For 15 crystals with the zinc-blende structure, the table gives the lattice parameter a and density as calculated with PBEsol using VASP 6.6.1.

| crystal | a (Å) | density (g/cm³) |
|---|---|---|
| SnSe | 6.66 | 4.452 |
| SiPb | 6.19 | 6.593 |
| GdS | 6.15 | 5.409 |
| HgS | 5.89 | 7.567 |
| CdS | 5.83 | 4.835 |
| RhTe | 5.83 | 7.732 |
| TaGe | 5.79 | 8.671 |
| TiSi | 5.72 | 2.695 |
| SnO | 5.38 | 5.754 |
| ZnS | 5.36 | 4.206 |
| IrSi | 5.30 | 9.810 |
| CuCl | 5.30 | 4.428 |
| YO | 5.22 | 4.897 |
| WC | 4.67 | 12.807 |
| MoC | 4.65 | 7.146 |

Across these crystals, the density gives no clear guide to the lattice parameter a. For SnSe and CuCl, the density is close, at 4.452 g/cm³ and 4.428 g/cm³. The lattice parameter a, at 6.66 Å and 5.30 Å, is not.